Calculations with LDA in the unnamed code gave the maximum zone-centre phonon frequency without LO shift, minimum optical phonon frequency and minimum direct gap of 12 crystals of space group C2/m, which are collected in this table.

| crystal | max. phonon at Γ, no LO shift (cm⁻¹) | min. optical phonon at Γ (cm⁻¹) | minimum direct gap (eV) |
|---|---|---|---|
| SiGe3 | 468.6 | 62.03 | 0.30 |
| Zn3CdO4 | 519.0 | 108.39 | 0.51 |
| Ga3InCu4O8 | 764.0 | 48.42 | 0.97 |
| Zn3SnO4 | 494.6 | −91.96 | 1.44 |
| MgZn3O4 | 536.9 | 135.68 | 1.90 |
| CaZn3O4 | 540.3 | 119.04 | 1.92 |
| HfCd2SnO6 | 763.8 | 27.24 | 1.99 |
| SiGe2SnO8 | 839.3 | 158.07 | 2.17 |
| HfSnPb2O6 | 779.9 | −32.41 | 2.35 |
| HfSiGe2O8 | 843.9 | −41.99 | 2.54 |
| Li2TaSbO6 | 784.8 | 31.12 | 3.43 |
| Ca2HfSnO6 | 788.0 | 44.13 | 4.16 |

Where the minimum direct gap was larger, the maximum zone-centre phonon frequency without LO shift was usually higher too. One counterexample was MgZn3O4, whose minimum direct gap of 1.90 eV was larger than that of Ga3InCu4O8, at 0.97 eV. Its maximum zone-centre phonon frequency without LO shift, 536.9 cm⁻¹, was nevertheless lower than the 764.0 cm⁻¹ found for Ga3InCu4O8. A further exception was found for Li2TaSbO6 and SiGe2SnO8: Li2TaSbO6 had the larger minimum direct gap (3.43 eV against 2.17 eV), yet its maximum zone-centre phonon frequency without LO shift was lower than that of SiGe2SnO8 (784.8 cm⁻¹ against 839.3 cm⁻¹). The 4 crystals that contain zinc had a mean maximum zone-centre phonon frequency without LO shift of 522.7 cm⁻¹, the others one of 754.0 cm⁻¹.

Imaginary phonon frequencies were written as negative numbers in the table. Where they appeared, the structure was taken to be unstable in the given form.